We report the volume per atom and density of 9 crystals of space group Fddd, calculated at the LDA level with the unnamed plane-wave code. Values of the mean atomic mass are derived from the formula rather than from the calculations.

| crystal | volume per atom (Å³) | density (g/cm³) | mean atomic mass (u) |
|---|---|---|---|
| S | 22.48 | 2.37 | 32.06 |
| SiO2 | 13.49 | 2.46 | 20.03 |
| TiSi2 | 13.49 | 4.27 | 34.68 |
| Al2Ru | 13.39 | 6.41 | 51.68 |
| V | 12.70 | 6.66 | 50.94 |
| TiGe2 | 15.07 | 7.09 | 64.38 |
| Nb | 17.46 | 8.84 | 92.91 |
| Ni | 10.14 | 9.61 | 58.69 |
| Mo | 15.31 | 10.41 | 95.95 |

Mo shows the highest density of the set (10.41 g/cm³). At the other end lies S, with 2.37 g/cm³. A higher density is, for the most part, accompanied by a higher mean atomic mass. Comparing SiO2 with S illustrates a departure from the trend. With a density of 2.46 g/cm³ against 2.37 g/cm³, SiO2 might be expected to follow the pattern, yet its mean atomic mass of 20.03 u is lower than the 32.06 u found for S. S has the heavier atoms yet the lower density, a result attributable to its volume per atom of 22.48 Å³, compared with 13.49 Å³ for SiO2.